# Calculated band gap, electron affinity and ionisation energy of films that contain lithium

Below are band gap, electron affinity and ionisation energy of 20 films that contain lithium. All values were calculated with HSE06@PBE in GPAW. Atomic positions and cells were first relaxed with PBEsol.

| crystal | crystal structure | film | band gap (eV) | electron affinity (eV) | ionisation energy (eV) |
|---|---|---|---|---|---|
| LiMgN(101) | P4_2/mmc | 5.8 Å | 2.089 | 2.0 | 4.1 |
| NaLi2H3(10-10) | P-3m1 | 10.5 Å | 3.037 | 1.2 | 4.2 |
| Li3Sb(110) | Fm-3m | 6.9 Å | 1.150 | 3.3 | 4.4 |
| LiZnN(110) | half-Heusler | 10.3 Å | 1.687 | 2.9 | 4.6 |
| LiSbTe2(11-20) | P-3m1 | 8.5 Å | 0.976 | 3.9 | 4.9 |
| Li2O(111) | antifluorite | 10.6 Å | 4.323 | 0.9 | 5.2 |
| Li2S(111) | antifluorite | 9.9 Å | 4.385 | 0.9 | 5.3 |
| Li2PdO2(010) | Immm | 5.7 Å | 3.031 | 2.4 | 5.4 |
| NaLiGa2Te4(100) | I-4 | 13.5 Å | 2.270 | 3.5 | 5.8 |
| LiAgCl2(110) | P4/mmm | 5.3 Å | 3.207 | 3.3 | 6.5 |
| LiI(001) | rock salt | 11.8 Å | 5.196 | 1.4 | 6.6 |
| Li2HfO3(010) | C2/c | 13.4 Å | 4.788 | 1.9 | 6.6 |
| LiLa2TaO6(010) | P2_1/c | 11.5 Å | 5.163 | 1.5 | 6.7 |
| NaLiAl2O4(010) | C2/m | 5.7 Å | 5.202 | 1.7 | 6.9 |
| LiAlS2(11-20) | P3m1 | 7.5 Å | 3.825 | 3.1 | 6.9 |
| Li2GeO3(110) | Cmc2_1 | 14.3 Å | 5.222 | 2.2 | 7.4 |
| RbLiF2(001) | C2/c | 11.6 Å | 7.082 | 0.7 | 7.8 |
| Li3Al3H2F10(110) | – | 9 Å, H at the surface | 7.125 | 1.5 | 8.6 |
| LiF(001) | rock salt | 10.0 Å | 8.734 | 0.7 | 9.4 |
| LiAgF4(001) | P2_1/c | 12.1 Å | 2.673 | 7.5 | 10.2 |

Where the band gap is larger, the ionisation energy is usually higher too. Compare LiI(001) and LiAgF4(001): the band gap is larger for LiI(001) (5.196 eV, against 2.673 eV), but the ionisation energy is lower (6.6 eV, against 10.2 eV).